The table lists mean nearest-neighbour distance and surface energy for 9 films that contain gallium, calculated with PET-OMAD-S+D3(BJ) in UPET.

| crystal | crystal structure | film | mean nearest-neighbour distance (Å) | surface energy (J/m²) |
|---|---|---|---|---|
| Ga4InSb5(11-20) | R3m | 8.8 Å | 2.64 | 0.73 |
| Al2Ga4Sb3As3(010) | Cm | 6.3 Å | 2.49 | 0.85 |
| GaAs(10-10) | wurtzite | 10.4 Å | 2.40 | 0.85 |
| Ga2BSbAs2(11-20) | P3m1 | 3.9 Å | 2.24 | 0.88 |
| AlGaInAs3(010) | Imm2 | 8.2 Å | 2.47 | 0.89 |
| Ga5AsP4(11-20) | R3m | 5.8 Å | 2.33 | 1.14 |
| GaAlP2(11-20) | P3m1 | 9.6 Å | 2.32 | 1.16 |
| AlGaO3(0001) | R-3 | 13.3 Å | 1.86 | 1.55 |
| Al2GaInN4(010) | Cm | 8.1 Å | 1.89 | 2.23 |

Ga4InSb5(11-20) has the largest mean nearest-neighbour distance in the table (2.64 Å), and AlGaO3(0001) has the smallest mean nearest-neighbour distance (1.86 Å). In this table, a higher surface energy usually comes with a smaller mean nearest-neighbour distance. Not every pair fits. Although the surface energy of Ga5AsP4(11-20) is higher than that of Ga2BSbAs2(11-20) (1.14 J/m², 0.88 J/m²), its mean nearest-neighbour distance, 2.33 Å, is larger than the 2.24 Å of Ga2BSbAs2(11-20).